## Table of crystals with the rutile structure with band gap and lattice parameter c

Below are 6 crystals with the rutile structure. The columns give their band gap and lattice parameter c. These values come from PW91 calculations in VASP 6.6.1.

| crystal | band gap (eV) | c (Å) |
|---|---|---|
| NaO2 | 0.00 | 4.7213 |
| RuO2 | 0.00 | 3.1237 |
| OsO2 | 0.00 | 3.2209 |
| HfO2 | 3.89 | 3.2254 |
| GeO2 | 1.05 | 2.9270 |
| MgH2 | 3.76 | 3.0046 |

The lattice parameter c does not follow the band gap in any clear way here.